A table of computed shear modulus and basal-plane phonon-limited electron mobility at 300 K for crystals of four elements

Using PBEsol in Quantum ESPRESSO 7.5, we computed the shear modulus and basal-plane phonon-limited electron mobility at 300 K of 6 crystals of four elements. The table summarizes these results. The mobility also draws on other calculations: HSE06 bands from VASP, and GGA electron–phonon couplings from Quantum ESPRESSO.

| crystal | shear modulus (GPa) | basal-plane phonon-limited electron mobility at 300 K (cm²/(V s)) |
|---|---|---|
| AlInAsP (P3m1) | 34.27 | 889 |
| BaGaGeH (P3m1) | 38.69 | 424 |
| Y2ScGaN4 (R-3m) | 86.77 | 329 |
| AlBPN (P3m1) | 115.17 | 285 |
| YScAl2N4 (R3m) | 138.18 | 339 |
| ScAlGaN3 (P3m1) | 144.17 | 223 |

The basal-plane phonon-limited electron mobility at 300 K spans from 223 cm²/(V s) for ScAlGaN3 to 889 cm²/(V s) for AlInAsP. We observe an inverse trend between the shear modulus and the basal-plane phonon-limited electron mobility at 300 K. Exceptions may occur. Compare YScAl2N4 with Y2ScGaN4. The shear modulus is higher for YScAl2N4 (138.18 GPa against 86.77 GPa). The basal-plane phonon-limited electron mobility at 300 K is higher for YScAl2N4 (339 cm²/(V s) against 329 cm²/(V s)).